**Calculated volume per atom, lattice parameter c and density: crystals with the rutile structure**

Calculations with HSE06 in VASP 6.6.1 gave volume per atom, lattice parameter c and density for 6 crystals with the rutile structure. The table collects the results.

```
crystal	volume per atom (Å³)	c (Å)	density (g/cm³)
RuSe2	19.8	3.826	7.2
RuS2	16.9	3.641	5.4
ZrO2	12.8	3.249	5.3
SnO2	12.1	3.193	6.9
RuO2	10.2	3.102	7.2
SiO2	7.7	2.664	4.3
```

Every crystal keeps its place when the table is sorted by the volume per atom instead of the lattice parameter c. The volume per atom rises steadily along RuO2 10.2 Å³, RuS2 16.9 Å³, RuSe2 19.8 Å³. In this series one element moves down its group. The volume per atom is largest for RuSe2 (19.8 Å³). It is smallest for SiO2 (7.7 Å³). Crystals that contain ruthenium number 3. Their volume per atom averages 15.6 Å³. The rest average 10.9 Å³.